This table reports calculated band gap and effective electron mass for 11 crystals of space group R-3m that contain oxygen. All values come from mBJ calculations performed in VASP. Prior to these calculations, all structures were relaxed with PBE.

| crystal | band gap (eV) | electron mass (mₑ) |
|---|---|---|
| NiO | 4.349 | 0.371 |
| CsBiO2 | 1.628 | 0.410 |
| RbBiO2 | 1.790 | 0.433 |
| YAgO2 | 2.745 | 0.452 |
| KBiO2 | 1.939 | 0.454 |
| Ba2HgB2O6 | 3.210 | 0.536 |
| Li6AgBiO6 | 2.172 | 0.547 |
| CsLi6BiO6 | 2.426 | 0.557 |
| RbLi6BiO6 | 2.510 | 0.639 |
| KLi6BiO6 | 2.566 | 0.684 |
| NaLi6BiO6 | 2.615 | 0.723 |

Of all entries, NaLi6BiO6 has the largest effective electron mass and NiO the smallest effective electron mass, at 0.723 mₑ and 0.371 mₑ respectively. No clear relation between band gap and effective electron mass is apparent in this table. Along the series KBiO2 0.454 mₑ, RbBiO2 0.433 mₑ, CsBiO2 0.410 mₑ, in which one element moves down a group of the periodic table, the effective electron mass falls at each step.